**Refractive index and elastic constant C13 of crystals that contain yttrium**

The table lists 7 crystals that contain yttrium with their refractive index and elastic constant C13. All values come from LDA calculations run in VASP 6.6.1.

\begin{tabular}{lrrr}
\hline
crystal & structure & long-wavelength refractive index & C13 (GPa) \\
\hline
YTaSi2O8 & I-4m2 & 2.04 & 146 \\
YTaO4 & I-4m2 & 2.13 & 131 \\
LuYO3 & P3m1 & 2.11 & 117 \\
YAlO3 & R-3 & 2.00 & 113 \\
La2YAlO6 & R-3 & 2.18 & 103 \\
CsYTe2 & R-3m & 2.69 & 23 \\
RbYTe2 & R-3m & 2.67 & 23 \\
\hline
\end{tabular}

The elastic constant C13 and the refractive index tend to go opposite ways. A higher elastic constant C13 usually comes with a lower refractive index. There can be exceptions. Not every pair follows this. For YTaO4, the elastic constant C13 is 131 GPa, above the 113 GPa of YAlO3. But the refractive index of YTaO4 is 2.13, which is higher than the 2.00 of YAlO3.